**Table: density of states near the Fermi level and maximum atomic spin moment for crystals that contain manganese**

I calculated the density of states near the Fermi level and maximum atomic spin moment of 9 crystals that contain manganese with r2SCAN+rVV10 in VASP. The results are in the table. The crystal structures had been relaxed with r2SCAN before these calculations. Unlike the other columns, the mean atomic mass follows directly from the formula.

```
crystal,DOS within 0.2 eV of the Fermi level (states/eV per atom),max. spin moment of an atom (μB),mean atomic mass (u)
MnIr (Cmmm),0.917,3.76,124
MnCo3Ni (R3m),0.701,3.52,58
Mn5FeSi2 (Amm2),0.660,3.14,48
MnFePt6 (P4/mmm),0.629,4.08,160
Mn5FeGe2 (Amm2),0.604,3.60,59
MnFeCo3Ni3 (P-4m2),0.602,3.60,58
MnNiPdPt (P2/m),0.590,4.03,104
Mn5FeSn2 (Amm2),0.552,3.75,71
Mn2AlCo4Ge (P4/mmm),0.435,3.10,56
```

The maximum atomic spin moment ranges from 3.10 μB for Mn2AlCo4Ge to 4.08 μB for MnFePt6. On the whole, the mean atomic mass is higher where the maximum atomic spin moment is larger.

An exception is Mn5FeSi2: its maximum atomic spin moment is larger than that of Mn2AlCo4Ge (3.14 μB against 3.10 μB), yet its mean atomic mass is lower (48 u against 56 u). Averaged over the 3 crystals that contain cobalt, the maximum atomic spin moment is 3.41 μB, against 3.73 μB for the rest.